Calculated change in volume per atom and distance to the site's neighbours of point defects in crystals that contain tellurium

I calculated change in volume per atom and distance to the site's neighbours for 12 point defects in crystals that contain tellurium with PBE+D3(BJ), using the unnamed code. The results are collected in the table below.

```json
[
  {"crystal": "Hf3TeSe4S", "crystal structure": "P3m1", "defect": "Br-doped, cell of 36 atoms", "change in volume (%)": -0.41, "mean distance to neighbours (Å)": 2.7650},
  {"crystal": "BiSb3Te6", "crystal structure": "P1", "defect": "I-doped, cell of 30 atoms", "change in volume (%)": 0.67, "mean distance to neighbours (Å)": 3.3080},
  {"crystal": "Bi2TeI", "crystal structure": "R-3m", "defect": "12.5% Cl", "change in volume (%)": -0.15, "mean distance to neighbours (Å)": 2.9183},
  {"crystal": "Zr2TeS3", "crystal structure": "P3m1", "defect": "Sb-doped, +3% biaxial strain in the (0001) plane, cell of 24 atoms", "change in volume (%)": -0.39, "mean distance to neighbours (Å)": 2.8682},
  {"crystal": "Bi3SbTe6", "crystal structure": "P1", "defect": "As-doped, cell of 30 atoms", "change in volume (%)": -2.28, "mean distance to neighbours (Å)": 2.8481},
  {"crystal": "Hf2Te2SeS", "crystal structure": "Cm", "defect": "As-doped, cell of 36 atoms", "change in volume (%)": -0.27, "mean distance to neighbours (Å)": 2.6300},
  {"crystal": "W2Te3Se", "crystal structure": "Pm", "defect": "As-doped, cell of 24 atoms", "change in volume (%)": -1.31, "mean distance to neighbours (Å)": 2.6110},
  {"crystal": "In4Te2SeS", "crystal structure": "P3m1", "defect": "25% Bi, −3% biaxial strain in the (0001) plane", "change in volume (%)": 1.01, "mean distance to neighbours (Å)": 3.0080},
  {"crystal": "Ga3InTeSe3", "crystal structure": "P3m1", "defect": "As-doped, cell of 32 atoms", "change in volume (%)": -2.09, "mean distance to neighbours (Å)": 2.6260},
  {"crystal": "GaInTeSe", "crystal structure": "Cm", "defect": "Bi-doped, cell of 32 atoms", "change in volume (%)": -0.40, "mean distance to neighbours (Å)": 2.8324},
  {"crystal": "Sb4Te3Se3", "crystal structure": "Pm", "defect": "Ge-doped, cell of 40 atoms", "change in volume (%)": -1.03, "mean distance to neighbours (Å)": 2.9215},
  {"crystal": "W3MoTe8", "crystal structure": "Pm", "defect": "As-doped, cell of 24 atoms", "change in volume (%)": -1.72, "mean distance to neighbours (Å)": 2.6018}
]
```

The largest value of distance to the site's neighbours in this set, 3.3080 Å, is that of I-doped BiSb3Te6. The smallest, 2.6018 Å, is that of As-doped W3MoTe8. The distance to the site's neighbours and the change in volume per atom tend to rise together: a larger distance to the site's neighbours usually comes with a larger change in volume per atom. This does not hold for Ge-doped Sb4Te3Se3 and As-doped Hf2Te2SeS. Although Ge-doped Sb4Te3Se3 has the larger distance to the site's neighbours (2.9215 Å against 2.6300 Å), its change in volume per atom of -1.03 % is smaller than that of As-doped Hf2Te2SeS, -0.27 %. I obtain almost equal distances to the site's neighbours for As-doped Bi3SbTe6 and Bi-doped GaInTeSe, 2.8481 Å and 2.8324 Å, yet a change in volume per atom of -2.28 % for As-doped Bi3SbTe6 and -0.40 % for Bi-doped GaInTeSe.